### Linear thermal expansion coefficient at 300 K, refractive index and effective electron mass: crystals with the fluorite structure

We calculated the linear thermal expansion coefficient at 300 K, refractive index and effective electron mass of 6 crystals with the fluorite structure with PBEsol, using Quantum ESPRESSO. The table collects the results.

```
crystal  linear thermal expansion at 300 K (×10⁻⁶/K)  long-wavelength refractive index  electron mass (mₑ)
CaCl2                                           26.3                               1.8                0.77
PbF2                                            27.2                               1.8                0.68
CaF2                                            19.0                               1.5                0.55
SrF2                                            18.2                               1.5                0.51
BaF2                                            18.4                               1.6                0.48
SrH2                                            12.6                               2.0                0.47
```

Crystals with a larger effective electron mass mostly have a larger linear thermal expansion coefficient at 300 K too. PbF2 and CaCl2 are one counterexample. The effective electron mass of CaCl2 (0.77 mₑ) is larger than that of PbF2 (0.68 mₑ), but the linear thermal expansion coefficient at 300 K of CaCl2 (26.3 ×10⁻⁶/K) is smaller than that of PbF2 (27.2 ×10⁻⁶/K). CaF2 19.0 ×10⁻⁶/K, SrF2 18.2 ×10⁻⁶/K, BaF2 18.4 ×10⁻⁶/K. Going down the group, the linear thermal expansion coefficient at 300 K does not move in one direction throughout.